Films with (11-20) faces: mean nearest-neighbour distance and surface energy

The table lists 11 films with (11-20) faces. For each crystal it gives the mean nearest-neighbour distance and surface energy. All values were calculated with PET-OMat-S in UPET 0.3.1.

| crystal | crystal structure | film | mean nearest-neighbour distance (Å) | surface energy (J/m²) |
|---|---|---|---|---|
| GaInSb2(11-20) | R3m | 9.1 Å | 2.732 | 0.362 |
| Ge4SnTe4S(11-20) | R3m | 8.4 Å | 2.729 | 0.198 |
| ZrHfNi2Sn2(11-20) | R3m | 6.4 Å | 2.580 | 1.764 |
| NaCrSe2(11-20) | R-3m | 3.7 Å | 2.552 | 0.385 |
| MgCdS2(11-20) | P3m1 | 6.1 Å | 2.438 | 0.442 |
| CoNiIrSi6(11-20) | P3m1 | 5.8 Å | 2.319 | 1.386 |
| CrAuS2(11-20) | R-3m | 5.3 Å | 2.308 | 0.650 |
| BeSiP2(11-20) | R3m | 5.4 Å | 2.154 | 0.970 |
| InGaZnO4(11-20) | R3m | 6.6 Å | 1.960 | 0.955 |
| BP(11-20) | wurtzite | 9.5 Å | 1.924 | 1.694 |
| AlN(11-20) | P6_3/mmc | 13.2 Å | 1.899 | 2.001 |

Of all crystals here, AlN(11-20) has the highest surface energy. Its value is 2.001 J/m². The lowest surface energy is that of Ge4SnTe4S(11-20), at 0.198 J/m². Crystals with a larger mean nearest-neighbour distance mostly have a lower surface energy. This is a tendency, not a strict rule. Compare ZrHfNi2Sn2(11-20) with CrAuS2(11-20). The mean nearest-neighbour distance is larger for ZrHfNi2Sn2(11-20), at 2.580 Å against 2.308 Å. The surface energy of ZrHfNi2Sn2(11-20), 1.764 J/m², is nevertheless higher than that of CrAuS2(11-20), 0.650 J/m². Another exception follows from CoNiIrSi6(11-20) and InGaZnO4(11-20). For CoNiIrSi6(11-20), the mean nearest-neighbour distance is 2.319 Å. For InGaZnO4(11-20), it is 1.960 Å. So CoNiIrSi6(11-20) has the larger mean nearest-neighbour distance. The surface energy of CoNiIrSi6(11-20), however, is higher: 1.386 J/m² against 0.955 J/m². ZrHfNi2Sn2(11-20) and NaCrSe2(11-20) have nearly the same mean nearest-neighbour distance, 2.580 Å and 2.552 Å. Their surface energy differs clearly, 1.764 J/m² against 0.385 J/m².